This table holds calculated values of band gaps for 10 crystals that contain phosphorus. The calculations used LDA and were run in Quantum ESPRESSO. Before these calculations, all structures were relaxed with a different method, PBE. Mean atomic masses are taken from the formulas and do not depend on the calculations.

| crystal | band gap (eV) | mean atomic mass (u) |
|---|---|---|
| Al4Ga3As6P (Cm) | 0.963 | 56.97 |
| GaIn3P4 (R3m) | 0.181 | 67.26 |
| In2AsP (R3m) | 0.000 | 83.88 |
| TaNb3P3C (R3m) | 0.000 | 70.58 |
| Al5SbAs3P (R3m) | 0.462 | 51.24 |
| In4As3P (P3m1) | 0.000 | 89.38 |
| CoMoP2 (P-3m1) | 0.000 | 54.21 |
| SnP (P-3m1) | 0.000 | 74.84 |
| Li2NbPS6 (R3) | 0.873 | 33.01 |
| Al2GaP2N (I-4m2) | 0.282 | 33.27 |

Li2NbPS6 and Al2GaP2N nearly match in mean atomic mass (33.01 u and 33.27 u). In band gap they are clearly apart, with 0.873 eV for Li2NbPS6 and 0.282 eV for Al2GaP2N. The mean atomic mass and the band gap tend to move in opposite directions. Where the mean atomic mass is higher, the band gap is mostly smaller. An exception appears between Al4Ga3As6P (mean atomic mass 56.97 u, band gap 0.963 eV) and Al2GaP2N (mean atomic mass 33.27 u, band gap 0.282 eV). The mean atomic mass is higher for Al4Ga3As6P, but its band gap is larger. The 3 crystals that contain aluminium have a mean band gap of 0.569 eV, the others one of 0.151 eV.